Calculated shear modulus and density of 21 crystals that contain antimony are given below. Method: GFN1-xTB. Program: tblite 0.8.0.

```
crystal             shear modulus (GPa)  density (g/cm³)
Al3Ga3SbAs3P2 (Cm)                 28.8              4.2
Al2Ga2SbAs3 (R3m)                  25.8              4.7
Al2Ga2SbP3 (Pm)                    34.0              3.7
Ga6SbAs5 (Cm)                      28.2              5.1
Ir7Sb (Fm-3m)                     131.0             21.5
Ga7SbAs5P (R3m)                    26.7              4.9
AlGa3SbAs3 (Amm2)                  25.5              4.9
Ga4SbAs3 (Amm2)                    26.3              5.1
Al4SbAsP2 (I-4)                    31.5              3.4
Al2Ga5SbAs6 (R3m)                  20.7              4.8
B4SbAs2P (P-42m)                  114.2              5.3
B5SbAs2P2 (R3m)                   117.9              4.8
AlGa5SbAs5 (P3m1)                  20.1              4.9
Al5SbP4 (I-4)                      33.9              2.9
Al6SbP5 (P3m1)                     20.8              2.8
In6SbAsP4 (C2)                     17.5              5.0
AlGa3SbAsP2 (Pmm2)                 31.4              4.3
Al6SbAsP4 (Cm)                     32.9              3.1
Ga3SbAs3P (Pm)                     30.4              5.3
Ga7SbAs6 (I-4m2)                   26.7              5.1
In6SbAsP4 (Cm)                     18.9              5.0
```

- Ir7Sb has the highest shear modulus in the table (131.0 GPa), In6SbAsP4 (C2) the lowest (17.5 GPa).
- Sorting by density gives no clear pattern in shear modulus.
- Of the crystals listed, 12 contain gallium. Their mean shear modulus is 27.1 GPa, against 57.6 GPa for the others.